For 8 point defects in crystals that contain selenium, the maximum shift of a host atom, outward shift of the neighbours and defect formation energy were calculated with PBE in SIESTA 5.4.2 and are given in the table.

| crystal | crystal structure | defect | max. shift of a host atom (Å) | mean outward shift of neighbours (Å) | defect formation energy (eV) |
|---|---|---|---|---|---|
| Sn2SeS3 | Ima2 | S-on-Se antisite, cell of 24 atoms | 0.0 | -0.01 | -0.21 |
| Cd4SeS3 | P-43m | S-on-Se antisite, cell of 32 atoms | 0.1 | -0.09 | -0.16 |
| Zn6SeS5 | Cm | Se-on-S antisite (site 2 of 5), cell of 24 atoms | 0.1 | 0.09 | 0.54 |
| Na6GeSe | P-6m2 | Na vacancy (9-fold site), cell of 23 atoms | 0.6 | -0.39 | 0.73 |
| GeSb2Te3Se | – | Te vacancy (next to 3 Ge and 3 Sb), sheet, cell of 27 atoms | 0.3 | -0.04 | 1.49 |
| Cd4Te2SeS | P3m1 | Cd vacancy (next to 4 Te), cell of 31 atoms | 0.3 | -0.33 | 1.96 |
| Zn4Te2SeS | P3m1 | Te vacancy (site 1 of 2), cell of 31 atoms | 1.1 | -0.15 | 2.94 |
| Zn2CdSeS2 | P3m1 | S vacancy (next to 1 Cd and 3 Zn), cell of 23 atoms | 1.1 | -0.21 | 3.71 |

The Se-on-S antisite in Zn6SeS5 has the largest outward shift of the neighbours in the set, 0.09 Å, while the Na vacancy in Na6GeSe has the smallest outward shift of the neighbours, -0.39 Å. Most crystals with a larger outward shift of the neighbours show a smaller maximum shift of a host atom. The tendency does not hold for the Te vacancy in Zn4Te2SeS and the Cd vacancy in Cd4Te2SeS. Although the Te vacancy in Zn4Te2SeS has a larger outward shift of the neighbours, -0.15 Å against -0.33 Å, its maximum shift of a host atom of 1.1 Å is larger than the 0.3 Å of the Cd vacancy in Cd4Te2SeS. Defect energies are computed for neutral defects. The atoms involved are exchanged with the pure elements.